**Volume per atom, minimum direct gap and density of crystals of space group Pm**

Here are 10 crystals of space group Pm with their volume per atom, minimum direct gap and density. The values come from PW91 calculations run in SIESTA 5.4.2. Mean atomic mass comes from the formula alone, not from the calculations.

```
crystal     volume per atom (Å³)  minimum direct gap (eV)  density (g/cm³)  mean atomic mass (u)
ScAl2GaN4                  11.95                     3.29             3.90                    28
YScAl2N4                   13.55                     2.64             3.74                    30
BaCaTi2O6                  12.63                     2.40             4.85                    37
ScAl2InN4                  12.99                     2.31             4.31                    34
TaNbV2O10                  13.35                     1.79             4.76                    38
Ga5In3N8                   13.46                     0.63             6.21                    50
ScAl2BN4                   10.22                     2.58             3.37                    21
TaVO5                      12.80                     1.37             5.78                    45
Al2GaSb2As                 28.16                     0.36             4.35                    74
MgScGaSnN4                 13.97                     1.12             4.66                    39
```

Crystals with a larger volume per atom mostly have a higher mean atomic mass as well, though not in every case. YScAl2N4 and TaVO5 go against this. YScAl2N4 has the larger volume per atom of the two (13.55 Å³ against 12.80 Å³), yet its mean atomic mass is lower: 30 u against 45 u. Splitting the table: 4 crystals contain gallium, and their mean volume per atom is 16.89 Å³, against 12.59 Å³ for the remaining ones. The largest volume per atom belongs to Al2GaSb2As (28.16 Å³), the smallest to ScAl2BN4 (10.22 Å³). Expect the densities here to be slightly low: PW91 usually puts volumes a bit above measured values.